Density and lattice parameter a of crystals of space group Pmmn

This page collects calculated density and lattice parameter a for 8 crystals of space group Pmmn. The calculations were carried out in the chgnet package at the CHGNet 0.3.0+D3(BJ) level. The mean atomic mass is derived from the formula of each crystal rather than calculated.

| crystal | mean atomic mass (u) | density (g/cm³) | a (Å) |
|---|---|---|---|
| Ta2O5 | 63.1 | 7.484 | 3.88 |
| ZrIN | 77.4 | 5.337 | 3.75 |
| ZrBrN | 61.7 | 4.766 | 3.66 |
| HfBrN | 90.8 | 7.221 | 3.60 |
| ZrHfO4 | 55.6 | 8.213 | 3.60 |
| ZrNCl | 46.9 | 3.928 | 3.59 |
| WMoSe4 | 99.3 | 8.287 | 3.29 |
| WMoS4 | 68.0 | 6.413 | 3.16 |

The largest lattice parameter a in the table is found for Ta2O5 (3.88 Å), the smallest for WMoS4 (3.16 Å). No clear relation between mean atomic mass and lattice parameter a is seen in this table.